For 8 point defects in crystals that contain carbon, the density of states near the Fermi level and change in volume per atom below were calculated with LDA using CP2K.

```
crystal  crystal structure                      defect  DOS within 0.4 eV of the Fermi level (states/eV per atom)  change in volume (%)
Si4C                 I-4m2                    6.25% Sb                                                      0.147                   2.9
Si3Ge2C              I-4m2                      10% Sb                                                      0.151                   1.7
Si3GeC2               Imm2                       10% B                                                      0.100                   1.6
Si7C                  Amm2  Mg-doped, cell of 32 atoms                                                      0.146                   1.4
Si2GeC                  Cm                    16.7% Ga                                                      0.133                   1.3
Ti2C                 Fd-3m                     12.5% B                                                      0.544                   1.0
V2SiC                 R-3m                       25% N                                                      0.913                  -0.5
B13C2                 R-3m                     1.92% N                                                      0.143                  -0.8
```

The density of states near the Fermi level ranges from 0.100 states/eV per atom for Si3GeC2 with 10% B to 0.913 states/eV per atom for V2SiC with 25% N. Across these crystals, density of states near the Fermi level and change in volume per atom vary without a clear connection. Si4C with 6.25% Sb and Mg-doped Si7C are close in density of states near the Fermi level, at 0.147 states/eV per atom and 0.146 states/eV per atom, yet far apart in change in volume per atom, at 2.9 % and 1.4 %.